Crystals that contain zirconium: mean nearest-neighbour distance and Fermi velocity

For this exercise I calculated the mean nearest-neighbour distance and Fermi velocity of 10 crystals that contain zirconium with PBEsol, running Quantum ESPRESSO, and collected the results in the table below. The mean atomic mass column is taken from the formula, not from the calculations.

<table>
<tr><th>crystal</th><th>structure</th><th>mean nearest-neighbour distance (Å)</th><th>mean atomic mass (u)</th><th>mean Fermi velocity (×10⁵ m/s)</th></tr>
<tr><td>ZrHfAlPd</td><td>F-43m</td><td>2.8501</td><td>101</td><td>2.3</td></tr>
<tr><td>ZrHf2Al</td><td>Pmm2</td><td>3.0134</td><td>119</td><td>2.6</td></tr>
<tr><td>ZrHf3</td><td>Pmm2</td><td>3.1044</td><td>157</td><td>3.3</td></tr>
<tr><td>Zr2TiAl</td><td>P4/mmm</td><td>2.9888</td><td>64</td><td>3.4</td></tr>
<tr><td>ZrCu</td><td>WC type</td><td>2.7919</td><td>77</td><td>3.5</td></tr>
<tr><td>ZrTiGe2</td><td>P-6m2</td><td>2.7511</td><td>71</td><td>3.6</td></tr>
<tr><td>Zr2GaRh</td><td>Pmmm</td><td>2.8569</td><td>89</td><td>3.6</td></tr>
<tr><td>Zr2ZnPt</td><td>P4mm</td><td>2.7830</td><td>111</td><td>4.2</td></tr>
<tr><td>ZrNiSi2</td><td>P4/mmm</td><td>2.6924</td><td>52</td><td>4.8</td></tr>
<tr><td>ZrN</td><td>rock salt</td><td>2.2757</td><td>53</td><td>10.4</td></tr>
</table>

A larger mean nearest-neighbour distance tends to come with a lower Fermi velocity here, although the pattern is not strict. Not every pair fits. The Fermi velocity of ZrHf3 is higher than that of ZrHfAlPd (3.3 ×10⁵ m/s against 2.3 ×10⁵ m/s), although the mean nearest-neighbour distance of ZrHf3 is larger (3.1044 Å against 2.8501 Å). No crystal in the table has a Fermi velocity above that of ZrN (10.4 ×10⁵ m/s) or below that of ZrHfAlPd (2.3 ×10⁵ m/s).